**The degree of spin polarisation near the Fermi level and density of states near the Fermi level of crystals of space group P-6m2**

Using SIESTA 5.4.2 at the vdW-DF-cx level, the degree of spin polarisation near the Fermi level and density of states near the Fermi level were worked out for 6 crystals of space group P-6m2, as the table shows. The structures used here had first been relaxed with rev-vdW-DF2. The average atomic mass came from the formula alone, not from the calculations.

```
crystal    degree of spin polarisation (%)  mean atomic mass (u)  DOS within 0.2 eV of the Fermi level (states/eV per atom)
WMoBi2Br2                             14.6                 142.9                                                       1.03
ReMoSe4                               21.0                  99.7                                                       0.63
ReMoS4                                19.5                  68.4                                                       0.61
CrMoTe4                               78.0                 109.7                                                       0.38
VMoS4                                 35.6                  45.9                                                       0.32
VMoTe4                                30.1                 109.5                                                       0.25
```

The density of states near the Fermi level ranged from 0.25 states/eV per atom for VMoTe4 to 1.03 states/eV per atom for WMoBi2Br2. Broadly, the crystals with the higher degrees of spin polarisation near the Fermi level were those with the lower densities of states near the Fermi level. The tendency did not hold for CrMoTe4 and VMoTe4. Although CrMoTe4 had the higher degree of spin polarisation near the Fermi level, 78.0 % against 30.1 %, its density of states near the Fermi level was higher (0.38 states/eV per atom against 0.25 states/eV per atom).